Below, the work function and density of states near the Fermi level are listed for 12 films that contain cobalt. These values were obtained from calculations with RPBE in SIESTA 5.4.2. The calculations were done on structures that had previously been relaxed with PBE.

```
crystal	crystal structure	film	work function (eV)	DOS within 0.2 eV of the Fermi level (states/eV per atom)
CoAg(11-20)	WC type	5.4 Å	3.84	1.219
V2CoRuSi2(100)	Pmn2_1	3.7 Å	4.38	1.018
Zr2CoP(010)	P2_1/m	5.5 Å	2.91	0.995
FeCo(010)	Cmmm	8.1 Å	4.51	0.844
TiCo2Hg(110)	Heusler	6.4 Å	3.72	0.840
CoGe(110)	C2/m	10.7 Å	4.45	0.795
CoCu(10-10)	P-3m1	6.5 Å	4.42	0.792
CoAuSe4(010)	P2_1/c	9.0 Å	4.85	0.648
Al2Co(001)	P2/m	19.0 Å	4.12	0.597
HfCoNiSi2(100)	I-4m2	3.7 Å	4.09	0.575
CoMo2S4(100)	C2/m	16.9 Å	3.22	0.574
CoNiSiGe(010)	P2_1/m	9.7 Å	4.30	0.495
```

The highest density of states near the Fermi level in the table is found for CoAg(11-20) (1.219 states/eV per atom), and the lowest for CoNiSiGe(010) (0.495 states/eV per atom). In this table, the work function does not follow the density of states near the Fermi level in any clear way.